Formation energy and minimum direct gap of crystals that contain zinc

I calculated the formation energy and minimum direct gap of 12 crystals that contain zinc with PBE+D3(BJ), using VASP, and the values are collected in the table below.

\begin{tabular}{lrr}
\hline
crystal & formation energy (eV/atom) & minimum direct gap (eV) \\
\hline
TiZnCl2O2 (Pmm2) & -1.9994 & 2.22 \\
MgZnH4O4 (P2/m) & -1.4895 & 3.21 \\
MgZnSn2O4 (I4mm) & -1.4781 & 1.52 \\
ZnSn5O6 (Cm) & -1.3026 & 1.26 \\
ZnPb3O4 (P4mm) & -1.1075 & 1.77 \\
Zn3Bi2S2Cl8 (C2/m) & -0.9658 & 2.81 \\
ZnGeBr6 (R3) & -0.8090 & 1.45 \\
ZnS (NiAs type) & -0.5917 & 1.79 \\
Zn5CdS6 (Amm2) & -0.5236 & 1.33 \\
ZnBi2Se4 (R-3m) & -0.4027 & 0.22 \\
ZnCdTeSe (Pmm2) & -0.3038 & 0.44 \\
Zn2AsI (P3m1) & -0.2996 & 0.32 \\
\hline
\end{tabular}

I get the largest minimum direct gap for MgZnH4O4 (3.21 eV) and the smallest minimum direct gap for ZnBi2Se4 (0.22 eV). As far as I can see, formation energy tends to drop as minimum direct gap rises in this set. Compare ZnS with ZnSn5O6. The minimum direct gap of ZnS is 1.79 eV, that of ZnSn5O6 1.26 eV, but the formation energy of ZnS, -0.5917 eV/atom, is higher than that of ZnSn5O6, -1.3026 eV/atom. Zn3Bi2S2Cl8 and MgZnSn2O4 likewise do not fit. Although the minimum direct gap of Zn3Bi2S2Cl8 is larger (2.81 eV versus 1.52 eV), Zn3Bi2S2Cl8 has a formation energy of -0.9658 eV/atom, which is higher than the -1.4781 eV/atom I got for MgZnSn2O4.